**Computed values: change in volume per atom and density of states near the Fermi level of point defects in crystals that contain aluminium**

Each row is one of 11 point defects in crystals that contain aluminium. The change in volume per atom and density of states near the Fermi level come from calculations with PBEsol. The program was VASP 6.6.1.

| crystal | crystal structure | defect | change in volume (%) | DOS within 0.4 eV of the Fermi level (states/eV per atom) |
|---|---|---|---|---|
| Al3GaAs2N2 | R3m | S-doped, cell of 32 atoms | 5.464 | 0.15 |
| Al2Cu | P-3m1 | Sn-doped, cell of 27 atoms | 2.649 | 0.26 |
| La2Al7Cu | P4mm | 25% Ba | 2.051 | 0.32 |
| Al7Ga | Cmmm | Sn-doped, cell of 32 atoms | 1.899 | 0.39 |
| Al4CuRu | I422 | 6.25% Cd | 1.897 | 0.49 |
| Y2AlSi2 | Immm | 25% In | 1.829 | 0.42 |
| Sc2Al | P6_3/mmc | 16.7% In | 1.338 | 1.12 |
| TiAl6Mo | P4/mmm | Sc-doped, −1.2% biaxial strain in the (001) plane, cell of 32 atoms | 0.756 | 0.34 |
| LaAl2Ru2B | P4/mmm | 25% C | -0.744 | 0.40 |
| Ti2Al5Ag | P2 | 25% W | -1.003 | 0.64 |
| Al2Pt | antifluorite | Co-doped, cell of 24 atoms | -1.727 | 0.43 |

The change in volume per atom ranges from -1.727 % for Co-doped Al2Pt to 5.464 % for S-doped Al3GaAs2N2. Crystals with a higher density of states near the Fermi level tend to have a smaller change in volume per atom. The rule is not strict. Al4CuRu with 6.25% Cd is an exception. Its density of states near the Fermi level is higher than that of Sc-doped TiAl6Mo (0.49 states/eV per atom against 0.34 states/eV per atom). Yet its change in volume per atom is larger: 1.897 % against 0.756 %.